Survey of crystals of space group C2/m: band gaps

This table gives calculated band gaps for 12 crystals of space group C2/m. The method is PBEsol+D3(BJ), and the program is GPAW 26.7.0. The geometries are those obtained by relaxing each crystal with PBE+D3(BJ). The column of mean atomic masses is derived from the formulas rather than computed.

| crystal | band gap (eV) | mean atomic mass (u) |
|---|---|---|
| P2Se3 | 0.23 | 59.8 |
| Sb2Te2Se | 0.00 | 115.5 |
| InS | 0.68 | 73.4 |
| Mg2ZnCl6 | 4.46 | 36.3 |
| Li2P3 | 0.73 | 21.4 |
| Mg2CdCl6 | 4.02 | 41.5 |
| LiBiCl4 | 2.71 | 59.6 |
| BiSbTe3 | 0.00 | 142.7 |
| MgCdCl4 | 3.75 | 46.4 |
| AlCl3 | 5.04 | 33.3 |
| Bi4Te4SeS | 0.00 | 145.7 |
| Mg2BrCl3 | 5.04 | 39.1 |

For the band gap, the mean is 4.17 eV over the 6 crystals that contain chlorine and 0.27 eV over all others. Crystals with a larger band gap mostly have a lower mean atomic mass. The tendency does not hold for Mg2CdCl6 and Li2P3. The band gap of Mg2CdCl6 is larger (4.02 eV against 0.73 eV), but its mean atomic mass is higher (41.5 u against 21.4 u).

With PBEsol+D3(BJ), calculated band gaps tend to fall below the measured values.